Listed below are the density of states near the Fermi level, distance to the site's neighbours and change in volume per atom of 11 point defects in crystals that contain selenium, as calculated with PBE+D3(BJ) in the unnamed code.

```
crystal,crystal structure,defect,DOS within 0.4 eV of the Fermi level (states/eV per atom),mean distance to neighbours (Å),change in volume (%)
Cu2TeSe,Pmm2,"In-doped, cell of 32 atoms",0.4,2.8367,3.97
NbWTeSe3,P3m1,"Bi-doped, cell of 24 atoms",0.4,2.9670,2.85
NbSeS,Pm,8.33% Bi,0.6,2.8006,2.76
NbMoSe2S2,P-6m2,"Sb-doped, cell of 24 atoms",0.3,2.9430,0.28
NbSnSeS3,P3m1,"Ta-doped, cell of 24 atoms",0.4,2.4978,0.22
VWSeS3,P3m1,"Br-doped, cell of 24 atoms",0.3,2.5386,0.05
V2W2SeS7,Pm,"Fe-doped, cell of 24 atoms",0.4,2.3064,-0.79
PtSnSe3S,P3m1,"As-doped, cell of 24 atoms",0.3,2.5079,-1.82
W2Mo2Te5Se3,Pm,"As-doped, cell of 24 atoms",0.3,2.5522,-1.85
Pt2TeSe2S,Pm,25% As,0.3,2.5373,-1.99
HfTaSeS3,P3m1,"Nb-doped, cell of 24 atoms",0.4,2.4788,-2.31
```

Looking at the change in volume per atom column, the values range from -2.31 % for Nb-doped HfTaSeS3 up to 3.97 % for In-doped Cu2TeSe. On the whole, a larger distance to the site's neighbours tends to come with a larger change in volume per atom.

This does not hold for As-doped W2Mo2Te5Se3 and Ta-doped NbSnSeS3. The distance to the site's neighbours of As-doped W2Mo2Te5Se3 is larger (2.5522 Å against 2.4978 Å), but its change in volume per atom of -1.85 % is smaller than the 0.22 % of Ta-doped NbSnSeS3. The tendency also breaks down for Pt2TeSe2S with 25% As and Fe-doped V2W2SeS7. Although Pt2TeSe2S with 25% As has a larger distance to the site's neighbours than Fe-doped V2W2SeS7, 2.5373 Å versus 2.3064 Å, its change in volume per atom of -1.99 % is smaller than the -0.79 % of Fe-doped V2W2SeS7. The distance to the site's neighbours is almost equal for Ta-doped NbSnSeS3 (2.4978 Å) and Nb-doped HfTaSeS3 (2.4788 Å). Their change in volume per atom differs clearly, with 0.22 % against -2.31 %. Averaged over the 4 crystals that contain niobium, the change in volume per atom is 1.53 %. For the remaining crystals the mean is -0.68 %.